Each row is one of 10 crystals that contain chromium, and the columns give its density of states near the Fermi level and net spin moment per atom as calculated with PBE using the unnamed code.

\begin{tabular}{lrrr}
\hline
crystal & structure & DOS within 0.2 eV of the Fermi level (states/eV per atom) & net moment per atom (μB) \\
\hline
MnCrAlSb & P2\_1 & 0.72 & 0.766 \\
TaCrMoC3 & P3m1 & 0.46 & 0.273 \\
CrCoSi2 & P2\_1 & 0.73 & 0.151 \\
ZrTiCrN3 & I4mm & 0.40 & 0.377 \\
Zr2CrB2 & P4/mbm & 0.73 & 0.180 \\
ZrCrN2 & P-3m1 & 0.32 & 0.590 \\
Cr3Fe3Sn2 & P-6m2 & 0.69 & 0.896 \\
VCr3C4 & Pmmm & 0.93 & 0.389 \\
Mn3Zn2Cr3C2 & P-4m2 & 0.85 & 1.093 \\
VCrO3 & R3c & 0.50 & 0.200 \\
\hline
\end{tabular}

The density of states near the Fermi level ranges from 0.32 states/eV per atom for ZrCrN2 up to 0.93 states/eV per atom for VCr3C4. Knowing the density of states near the Fermi level of a crystal here tells you little about its net spin moment per atom. Compare MnCrAlSb and Zr2CrB2: the density of states near the Fermi level is almost equal (0.72 states/eV per atom against 0.73 states/eV per atom), while the net spin moment per atom is 0.766 μB against 0.180 μB.